We ran LDA+SOC in GPAW 26.7.0 on 20 crystals that contain aluminium. What came out is the minimum direct gaps you see in the table. One thing to know: the crystal structures came from an earlier relaxation with PBEsol. The mean atomic mass is here for reference. It's fixed by the formula, not computed.

| crystal | structure | mean atomic mass (u) | minimum direct gap (eV) |
|---|---|---|---|
| Al2GaSb3 | P3m1 | 81.49 | 0.16 |
| AlGa5As6 | P3m1 | 68.76 | 0.36 |
| AlIn3As2P2 | Cm | 72.90 | 0.37 |
| AlInAs2 | P-4m2 | 72.91 | 0.39 |
| Sc2AlGaN4 | P4/mmm | 30.33 | 0.66 |
| Al2GaSbP2 | Cm | 51.23 | 0.72 |
| Sc2AlInN4 | P4/mmm | 35.97 | 0.74 |
| Al2GaAs3 | P3m1 | 58.08 | 0.87 |
| AlGa3As2P2 | Cm | 55.99 | 1.08 |
| Al2In2AsP3 | P3m1 | 56.43 | 1.14 |
| Al2Ga2AsP3 | P3m1 | 45.16 | 1.20 |
| Al4As3P | Amm2 | 45.46 | 1.22 |
| GaAlP2 | P-4m2 | 39.66 | 1.51 |
| AlInP2 | P-4m2 | 50.94 | 1.53 |
| Al2GaAsP2 | Cm | 43.43 | 1.57 |
| Al2GaP3 | P3m1 | 36.10 | 1.95 |
| Al3AsP2 | P3m1 | 36.30 | 2.19 |
| InAlN2 | P4/mmm | 42.45 | 2.37 |
| AlGa2N3 | P3m1 | 34.74 | 2.49 |
| AlF3 | ReO3 type | 20.99 | 8.18 |

Which crystal has the largest minimum direct gap? That's AlF3, at 8.18 eV. The smallest belongs to Al2GaSb3, at 0.16 eV. Now compare the mean atomic mass with the minimum direct gap. A higher mean atomic mass mostly comes with a smaller minimum direct gap. Here's an exception. The mean atomic mass of AlInP2, 50.94 u, is higher than the 30.33 u of Sc2AlGaN4. Even so, the minimum direct gap of AlInP2 is larger: 1.53 eV, where Sc2AlGaN4 has 0.66 eV. Follow one element down its group: Al2GaP3 1.95 eV, Al2GaAs3 0.87 eV, Al2GaSb3 0.16 eV. The minimum direct gap decreases at every step.